### Crystals that contain sodium, calculated Debye temperature, bulk modulus and mean nearest-neighbour distance

The table below lists the Debye temperature, bulk modulus and mean nearest-neighbour distance of 12 crystals that contain sodium, all calculated with SevenNet-0 in SevenNet.

| crystal | structure | elastic Debye temperature (K) | bulk modulus (GPa) | mean nearest-neighbour distance (Å) |
|---|---|---|---|---|
| NaBiTe2 | R-3m | 152 | 27 | 3.203 |
| NaAuHg | P-6m2 | 127 | 28 | 2.991 |
| NaCrTe2 | R-3m | 198 | 34 | 2.900 |
| NaCuHg | P-6m2 | 140 | 24 | 2.872 |
| NaCoCuS2 | P3m1 | 292 | 43 | 2.392 |
| Rb3NaMg4F12 | Im-3m | 444 | 65 | 2.211 |
| NaBiO3 | C2/m | 269 | 52 | 2.208 |
| Na2ZnSnO4 | C2/m | 455 | 103 | 2.194 |
| Na6Li2HfO6 | P1 | 428 | 61 | 2.118 |
| KNaSb2O6 | R3 | 328 | 38 | 2.109 |
| Na2CuW2O8 | P-1 | 295 | 56 | 1.938 |
| NaNO3 | R-3c | 332 | 28 | 1.502 |

Mean nearest-neighbour distance runs from 1.502 Å for NaNO3 up to 3.203 Å for NaBiTe2. On the whole, crystals with a larger mean nearest-neighbour distance have a lower Debye temperature. The tendency is not without exceptions. It does not hold for Rb3NaMg4F12 against Na2CuW2O8: mean nearest-neighbour distance 2.211 Å against 1.938 Å, but Debye temperature 444 K against 295 K, so the Debye temperature of Rb3NaMg4F12 is higher. A caution: some of these crystals exist only on paper, and calculations like these cannot show whether they can be made.